For 10 crystals of two elements, the table gives the density, volume per atom, Poisson's ratio and shear modulus as we calculate them with rVV10, using the unnamed plane-wave code.

```
crystal	density (g/cm³)	volume per atom (Å³)	Poisson's ratio	shear modulus (GPa)
GeSe (R-3m)	5.0	25.3	0.2419	19.7
ZrSe2 (P2_1/c)	5.7	24.3	0.2678	27.8
SnSe (Pnma)	5.7	28.8	0.2761	15.5
PbSe (C2/m)	7.3	32.5	0.2832	13.3
MnI2 (C2/m)	5.1	33.5	0.2850	11.1
Bi2Se3 (R3m)	7.2	30.4	0.2929	17.7
CO2 (P4_2/mnm)	1.7	14.0	0.3003	4.6
Sn2Te (P2_1/m)	5.3	37.9	0.3045	13.1
ZnCl2 (R-3m)	3.5	21.6	0.3125	12.2
Se2C (Cmce)	3.4	27.8	0.3431	3.5
```

We see Poisson's ratio and shear modulus move in opposite directions in most rows: a crystal with a higher Poisson's ratio usually has a lower shear modulus. Bi2Se3 and PbSe go against this tendency: Bi2Se3 has the higher Poisson's ratio (0.2929 against 0.2832), yet its shear modulus is higher, 17.7 GPa against 13.3 GPa. The tendency fails for Sn2Te and MnI2 too. Here Sn2Te reaches the higher Poisson's ratio (0.3045 against 0.2850), and yet the shear modulus of Sn2Te is higher than that of MnI2, at 13.1 GPa compared with 11.1 GPa. Of all entries, ZrSe2 shows the highest shear modulus (27.8 GPa) and Se2C the lowest shear modulus (3.5 GPa).